# Computed density of states near the Fermi level, distance to the site's neighbours and maximum atomic spin moment of point defects in crystals that contain iron

Below you will find density of states near the Fermi level, distance to the site's neighbours and maximum atomic spin moment of 7 point defects in crystals that contain iron. The numbers come from PBEsol calculations run in VASP.

```
crystal  crystal structure                      defect  DOS within 0.4 eV of the Fermi level (states/eV per atom)  mean distance to neighbours (Å)  max. spin moment of an atom (μB)
FeCoB2              P2_1/m                      25% Mn                                                       0.69                           2.1258                              1.50
Fe                     bcc  Mn-doped, cell of 32 atoms                                                       0.96                           2.4037                              2.26
Fe3NiB4                 Pm                     6.25% C                                                       0.66                           1.7243                              0.91
Fe4N                 Pm-3m                       25% O                                                       1.03                           1.8950                              2.90
FeW3                 Fm-3m  Cu-doped, cell of 32 atoms                                                       0.74                           2.6351                              1.85
FeCo2Ni             P4/mmm                      25% Cu                                                       1.09                           2.4683                              2.56
MnFePt6             P4/mmm                    4.17% Ag                                                       0.86                           2.7616                              3.75
```

The largest maximum atomic spin moment in the table belongs to MnFePt6 with 4.17% Ag, at 3.75 μB, and the smallest to Fe3NiB4 with 6.25% C, at 0.91 μB. Sorting by maximum atomic spin moment mostly sorts by density of states near the Fermi level as well: crystals with a larger maximum atomic spin moment generally show a higher density of states near the Fermi level. MnFePt6 with 4.17% Ag goes against this: its maximum atomic spin moment is larger than that of FeCo2Ni with 25% Cu (3.75 μB against 2.56 μB), yet its density of states near the Fermi level is lower (0.86 states/eV per atom against 1.09 states/eV per atom).